Point defects in crystals that contain tungsten: substitution energy and change in volume per atom

This table lists substitution energy and change in volume per atom for 16 point defects in crystals that contain tungsten, all calculated with PET-OMat-S+D3(BJ) in UPET.

| crystal | crystal structure | defect | substitution energy (eV) | change in volume (%) |
|---|---|---|---|---|
| WTeSe | P3m1 | V-doped, cell of 36 atoms | -0.647 | -0.7 |
| WSe2 | P6_3/mmc | S-doped, cell of 24 atoms | -0.584 | -0.7 |
| WMoSe4 | P-6m2 | Nb-doped, −1.2% biaxial strain in the (0001) plane, cell of 24 atoms | -0.470 | 0.0 |
| ZrWN2 | P-6 | Ti-doped, cell of 36 atoms | 0.057 | -0.9 |
| WSeS | P3m1 | Cl-doped, cell of 36 atoms | 0.303 | -0.3 |
| WMo3Te4Se4 | P3m1 | I-doped, cell of 36 atoms | 0.412 | 0.3 |
| WMo3Se4S4 | P3m1 | Cr-doped, cell of 36 atoms | 0.548 | -0.7 |
| W2TeSe3 | P3m1 | Sb-doped, cell of 24 atoms | 0.718 | -0.3 |
| WMo3Se5S3 | P3m1 | As-doped, cell of 36 atoms | 1.563 | -0.1 |
| W2Mo2TeS7 | P3m1 | As-doped, cell of 36 atoms | 1.775 | 0.1 |
| W2Se3S | P3m1 | Bi-doped, cell of 24 atoms | 2.549 | 3.5 |
| WMoTeS3 | P3m1 | In-doped, cell of 24 atoms | 3.923 | 2.5 |
| WMo3Se8 | Pmm2 | Bi-doped, cell of 24 atoms | 4.848 | 4.6 |
| WMo3Se3S5 | Cm | Sb-doped, cell of 24 atoms | 4.964 | 3.3 |
| WMo3Se6S2 | Cm | Bi-doped, cell of 24 atoms | 5.051 | 4.9 |
| WS2 | P6_3/mmc | Te-doped, cell of 24 atoms | 5.877 | 3.5 |

The highest substitution energy in the table belongs to Te-doped WS2, at 5.877 eV, and the lowest to V-doped WTeSe, at -0.647 eV. There's a general trend here: the larger the change in volume per atom, the higher the substitution energy, more or less. It doesn't hold for Nb-doped WMoSe4 compared with Cr-doped WMo3Se4S4. Its change in volume per atom is larger (0.0 % against -0.7 %), yet its substitution energy, at -0.470 eV, is lower than that of Cr-doped WMo3Se4S4, at 0.548 eV. The 9 crystals that contain sulfur have a mean substitution energy of 2.950 eV, the rest 0.619 eV.